The table lists the mean nearest-neighbour distance and density of 13 crystals that contain nitrogen, calculated with SCAN in VASP. The mean atomic mass given in the table derives from the formula alone.

```
crystal       structure  mean nearest-neighbour distance (Å)  mean atomic mass (u)  density (g/cm³)
ScB3N4            P-43m                               1.6932                    17              3.5
Al3GaB2N6          P3m1                               1.7244                    21              3.9
MnN         zinc blende                               1.8296                    34              6.1
Ti4MoCN4            R3m                               2.1102                    36              6.1
NaNbN2             R-3m                               2.2142                    36              5.0
HfGeSn4N8            Pm                               1.9792                    60              6.2
InN           rock salt                               2.3255                    64              8.5
Zr3Hf2NbN6         P3m1                               2.2467                    67              9.7
In4AsN3           P-43m                               2.2534                    72              6.6
WMoN2              Imm2                               2.1621                    77             12.7
BaCaIN             Pmm2                               2.5989                    80              3.9
Ta5VN6              P-6                               2.0609                    87             13.1
La3InN            Pm-3m                               2.7720                   109              6.7
```

The density and the mean atomic mass tend to increase together across the table. Contrary to this tendency, the mean atomic mass of HfGeSn4N8 (60 u) is lower than that of BaCaIN (80 u), even though the density of HfGeSn4N8 (6.2 g/cm³) is higher than that of BaCaIN (3.9 g/cm³). For BaCaIN, the heavier atoms are more than offset by a larger volume per atom, 33.57 Å³ compared with 15.93 Å³ for HfGeSn4N8, and BaCaIN is consequently less dense than HfGeSn4N8. Ta5VN6 has the highest density in the table, 13.1 g/cm³. The lowest value, 3.5 g/cm³, belongs to ScB3N4. Whether each of these crystals can be prepared is not determined by such calculations. Some are known only as theoretical structures.